The table below collects the calculated Young's modulus and volume per atom of 7 crystals that contain indium, obtained with optB86b-vdW in VASP 6.6.1.

| crystal | Young's modulus (GPa) | volume per atom (Å³) |
|---|---|---|
| InN (zinc blende) | 132.36 | 15.82 |
| ScIn3 (Cu3Au type) | 64.18 | 22.66 |
| InSb (zinc blende) | 48.55 | 35.57 |
| InN (rock salt) | 249.28 | 12.81 |
| InAs (zinc blende) | 63.40 | 28.99 |
| Sc2InN3 (P-3m1) | 303.91 | 11.82 |
| In4PN3 (P-43m) | 106.70 | 18.05 |

Of the crystals listed, Sc2InN3 has the highest Young's modulus, 303.91 GPa, and InSb the lowest, 48.55 GPa. Sorted by Young's modulus, the crystals stand in exactly the reverse of their order by volume per atom, without exception. Among the 4 crystals that contain nitrogen, the mean Young's modulus is 198.06 GPa, compared with 58.71 GPa for the remaining ones.